The table lists 13 crystals of four elements with their band gap and mean nearest-neighbour distance, all calculated with HSE12s in the unnamed code.

| crystal | structure | band gap (eV) | mean nearest-neighbour distance (Å) |
|---|---|---|---|
| Al4CN2O | I-42m | 3.09 | 1.898 |
| Ga2Cu2TeS3 | C2 | 2.08 | 2.347 |
| GaCuTeS | Cc | 1.87 | 2.394 |
| Mg2SiGeSe6 | R3 | 1.08 | 2.497 |
| Mg2GeSnSe6 | R3 | 0.78 | 2.584 |
| AlGaW2S8 | Cm | 0.54 | 2.309 |
| CdAu2SiTe4 | I-42m | 0.44 | 2.631 |
| SrYFe2O5 | P4/mmm | 0.00 | 2.097 |
| LiCoIrSi | F-43m | 0.00 | 2.418 |
| Al4Co2AgRu | I4/mmm | 0.00 | 2.461 |
| Cu4SiGeTe6 | Cm | 0.00 | 2.555 |
| CaYFe2O5 | P4/mmm | 0.00 | 2.083 |
| CdAu2SnTe4 | I-42m | 0.00 | 2.763 |

Averaged over the 3 crystals that contain gallium, the band gap is 1.50 eV. Over the rest it is 0.54 eV. Knowing the band gap of a crystal in this set says little about its mean nearest-neighbour distance.